# Titanium vacancies, outward shift of the neighbours and maximum shift of a host atom

Below are outward shift of the neighbours and maximum shift of a host atom for 10 titanium vacancies. The values were computed with r2SCAN+D3(BJ), using VASP.

```
crystal,crystal structure,defect,mean outward shift of neighbours (Å),max. shift of a host atom (Å)
TiTe2,CdI2 type,"Ti vacancy, cell of 26 atoms",-0.03,0.1
HfTiSe4,P-3m1,"Ti vacancy, cell of 23 atoms",0.02,0.1
TiSnTe2S2,P3m1,"Ti vacancy, cell of 23 atoms",0.03,0.4
TiS2,CdI2 type,"Ti vacancy, cell of 26 atoms",0.06,0.7
Ti2SnS6,P-31m,"Ti vacancy, cell of 26 atoms",0.00,0.8
TiMoSeS3,P3m1,"Ti vacancy, cell of 23 atoms",-0.22,0.9
TiSnSeS3,P3m1,"Ti vacancy (next to 3 S and 3 Se), cell of 35 atoms",-0.17,1.0
TiWSe2S2,P-6m2,"Ti vacancy, cell of 23 atoms",0.02,1.0
TiMoS4,P-6m2,"Ti vacancy, cell of 23 atoms",0.00,1.0
Ti2Mo2Se7S,P3m1,"Ti vacancy (site 1 of 2), cell of 35 atoms",0.45,1.2
```

Of the crystals listed, 3 contain molybdenum. Their mean maximum shift of a host atom is 1.0 Å, against 0.6 Å for the others. In this table, outward shift of the neighbours does not follow maximum shift of a host atom in any clear way.